Table of band gaps for crystals of three elements

For 9 crystals of three elements, the band gaps were calculated with PBE using CP2K 2026.2, and the results are given below. Before these calculations, all structures had been relaxed with PBEsol. The mean atomic mass requires no calculation beyond the formula itself.

```
crystal           band gap (eV)  mean atomic mass (u)
MgSc2O4 (spinel)          3.939                  25.5
NbBO4 (I4_1/amd)          2.678                  28.0
NbVO5 (Pm)                0.943                  32.0
Zr3GeO8 (Cm)              3.551                  39.5
GeSnO4 (Pmmm)             0.587                  42.6
Mg2Te3O8 (C2/c)           3.372                  43.0
HfIn2N3 (Immm)            0.000                  75.0
Ni3Ag3Sn2 (Pm)            0.000                  92.1
In2NiAu (C2/m)            0.000                 121.3
```

Where the mean atomic mass is higher, the band gap is usually smaller. Compare Zr3GeO8 and NbBO4: the mean atomic mass is 39.5 u for Zr3GeO8 and 28.0 u for NbBO4, yet the band gap of Zr3GeO8, 3.551 eV, is larger than that of NbBO4, 2.678 eV. Another counterexample is found in Mg2Te3O8 and NbVO5. With 43.0 u, Mg2Te3O8 has a higher mean atomic mass than NbVO5 with 32.0 u, while its band gap (3.372 eV) is larger than that of NbVO5 (0.943 eV). GeSnO4 and Mg2Te3O8 have nearly the same mean atomic mass, 42.6 u and 43.0 u, but clearly different band gap: 0.587 eV against 3.372 eV. For the 6 crystals that contain oxygen, the mean band gap comes to 2.512 eV. The remaining crystals average 0.000 eV.